**Sodium-doped crystals that contain oxygen and their calculated maximum atomic spin moment, maximum gap near the Fermi level and substitution energy**

For 12 sodium-doped crystals that contain oxygen, the maximum atomic spin moment, maximum gap near the Fermi level and substitution energy were calculated with r2SCAN using the unnamed plane-wave code, and the results are collected in the table below.

```
crystal   crystal structure                      defect  max. spin moment of an atom (μB)  max. gap near the Fermi level (eV)  substitution energy (eV)
MgO2                   Pa-3  Na-doped, cell of 48 atoms                              0.06                               4.468                     4.374
HfO2                 P2_1/c  Na-doped, cell of 24 atoms                              0.78                               3.811                    12.279
GeO2               P4_2/mnm  Na-doped, cell of 48 atoms                              0.42                               2.127                     7.945
InGaZnO4                R3m  Na-doped, cell of 49 atoms                              0.18                               2.000                     4.393
Sr3V2O8                R-3m  Na-doped, cell of 26 atoms                              0.16                               3.708                     5.594
SrO2                   Cmcm  Na-doped, cell of 48 atoms                              0.18                               2.864                     4.196
ZrO2                 P2_1/c  Na-doped, cell of 24 atoms                              0.80                               3.201                    12.128
CaGa2O4              spinel  Na-doped, cell of 28 atoms                              0.21                               3.232                     4.788
CaMoO4               I4_1/a  Na-doped, cell of 48 atoms                              0.06                               3.714                     5.868
BaTiO3                  R3m  Na-doped, cell of 45 atoms                              0.05                               2.739                     5.110
BiFeO3                  R3c  Na-doped, cell of 40 atoms                              3.88                               0.678                     1.744
Ta2O5                  Cmmm  Na-doped, cell of 28 atoms                              0.74                               1.464                    12.622
```

Of the crystals in the table, Na-doped Ta2O5 has the highest substitution energy (12.622 eV) and Na-doped BiFeO3 the lowest (1.744 eV). For the crystals considered here, the substitution energy and the maximum atomic spin moment vary largely independently of each other.

Each defect is taken to be neutral, and its energy is calculated for the exchange of atoms with the pure elements.